# The density and volume per atom of crystals of four elements, as calculated

Here are 14 crystals of four elements with their density and volume per atom, calculated with r2SCAN using VASP 6.6.1.

```
crystal,density (g/cm³),volume per atom (Å³)
K4Ag2AsP (C2/m),3.430,28.9
Zr3HfNbN5 (Imm2),8.740,11.7
AlInCu2Se4 (P-3m1),5.032,24.1
KGaTeO (Pmm2),4.078,25.7
Al3InSb2As2 (Pmm2),4.469,27.4
TaV2MoO6 (R3),7.367,10.7
MgSnSeC (Pmm2),4.677,20.8
Al2In3AsN4 (R3m),5.608,15.7
HfTi5W2C8 (C2/m),8.719,10.5
SiGeSn2O8 (C2),4.079,15.8
Sr4WMoO8 (Cmmm),6.267,14.4
SrGeTeO6 (P312),5.237,13.5
Mg2Cd4Se3S3 (P-3m1),5.538,20.8
Zr4Ti4Ag3Hg (I4mm),7.698,19.4
```

Where the volume per atom is larger, the density tends to be lower. Compare Zr4Ti4Ag3Hg with SrGeTeO6. The volume per atom of Zr4Ti4Ag3Hg is larger (19.4 Å³ against 13.5 Å³), and still its density of 7.698 g/cm³ is higher than that of SrGeTeO6, which is 5.237 g/cm³.

Zr4Ti4Ag3Hg has the larger volume per atom, yet it is denser than SrGeTeO6. The reason is that its atoms are heavier on average, 90.05 u against 42.65 u, and density is mean atomic mass divided by volume per atom. Another case is AlInCu2Se4, which has a larger volume per atom than SiGeSn2O8 (24.1 Å³ vs. 15.8 Å³) and still ends up with a higher density: 5.032 g/cm³, compared with 4.079 g/cm³ for SiGeSn2O8. Because density is mean atomic mass over volume per atom, the heavier atoms of AlInCu2Se4 (73.10 u on average, against 38.84 u for SiGeSn2O8) outweigh its larger volume per atom. That is why AlInCu2Se4 is the denser one. Taking the 3 crystals that contain arsenic, the mean volume per atom is 24.0 Å³, against 17.0 Å³ for the rest.